### Table of band gaps for crystals that contain oxygen

We calculated the band gaps of 14 crystals that contain oxygen with PBE in GPAW, and the table summarizes the results. The mean atomic mass in the table is not a result of the calculations. It follows directly from the formula.

| crystal | structure | band gap (eV) | mean atomic mass (u) |
|---|---|---|---|
| BaSrHf6O12 | R3m | 0.00 | 74.4 |
| Bi2SiO5 | Cmc2_1 | 2.72 | 65.8 |
| TiMoPb2O6 | Fm-3m | 0.00 | 65.4 |
| La5YO9 | P3m1 | 3.82 | 61.8 |
| ZnSn3O4 | P4/mmm | 0.00 | 60.7 |
| SrLi2Ta2O7 | I4/mmm | 2.02 | 47.9 |
| BaVO3 | cubic perovskite | 0.00 | 47.3 |
| HfGe3O8 | Pmmm | 1.01 | 43.7 |
| KZn4PO3 | P-6m2 | 0.50 | 42.2 |
| Zr3SiGe2O12 | P2 | 4.43 | 35.5 |
| TiFe3O6 | R3 | 0.00 | 31.1 |
| MgCu2SiO4 | P-3m1 | 0.00 | 30.4 |
| Al2SiSnO7 | Cm | 2.88 | 28.4 |
| Mg3Zn2O5 | R-3m | 2.70 | 28.4 |

La5YO9 and ZnSn3O4 have nearly the same mean atomic mass (61.8 u and 60.7 u) but clearly different band gaps: 3.82 eV and 0.00 eV. The mean atomic mass and the band gap do not appear to be related in any clear way for these crystals.

Keep in mind that these calculations say nothing about whether each crystal can be made. Some of them are known only from calculations.